**Table of change in volume per atom and distance to the site's neighbours for point defects in crystals that contain oxygen**

Below are 18 point defects in crystals that contain oxygen. We calculated their change in volume per atom and distance to the site's neighbours with PET-OMat-S, using UPET 0.3.1.

| crystal | crystal structure | defect | change in volume (%) | mean distance to neighbours (Å) |
|---|---|---|---|---|
| MgZnSi2O6 | R3 | 7.14% V | 1.11 | 1.9460 |
| ReWO6 | Pmma | 4.17% As | 1.30 | 2.0916 |
| ZnGaTlO4 | R3m | Fe-doped, cell of 28 atoms | 0.49 | 1.9852 |
| Ba2Nb5O9 | P4/mmm | La-doped, cell of 32 atoms | -0.66 | 2.9051 |
| GaInO3 | P6_3/mmc | Co-doped, cell of 40 atoms | -0.15 | 1.9596 |
| HfGeO4 | I4_1/a | V-doped, cell of 24 atoms | -2.16 | 2.1464 |
| Ba2TaAlO6 | P4/mmm | Sn-doped, cell of 40 atoms | 2.15 | 2.1152 |
| AlGaIn2O4 | P-3m1 | Si-doped, cell of 32 atoms | -0.79 | 1.8485 |
| MgZn3O4 | P-4m2 | N-doped, cell of 32 atoms | 0.00 | 1.9531 |
| Zn2SiO4 | I-42d | Cu-doped, cell of 28 atoms | -0.08 | 1.9827 |
| HfTiO4 | P-42_1m | Pd-doped, cell of 24 atoms | -1.59 | 2.0341 |
| Li2PdO2 | Immm | 4.17% N | 0.31 | 2.0435 |
| Sr4SnO6 | R-3c | Ga-doped, cell of 44 atoms | -1.42 | 2.0978 |
| CaGa2O4 | spinel | Na-doped, cell of 28 atoms | -0.51 | 2.1829 |
| NbAlPb2O6 | P4/mmm | 8.33% F | 0.80 | 2.1539 |
| TiZnO3 | R-3 | Sn-doped, cell of 40 atoms | 1.56 | 2.0960 |
| Ti2MnNiO6 | R3 | Cu-doped, cell of 40 atoms | 0.05 | 2.1656 |
| SiO2 | rutile | 3.12% N, +1% biaxial strain in the (001) plane | 0.26 | 1.8129 |

The change in volume per atom is largest for Sn-doped Ba2TaAlO6 (2.15 %) and smallest for V-doped HfGeO4 (-2.16 %). We find no clear link between distance to the site's neighbours and change in volume per atom in this data. Similar distance to the site's neighbours does not mean similar change in volume per atom. V-doped HfGeO4 has 2.1464 Å and NbAlPb2O6 with 8.33% F has 2.1539 Å. But the change in volume per atom is -2.16 % for V-doped HfGeO4 and 0.80 % for NbAlPb2O6 with 8.33% F.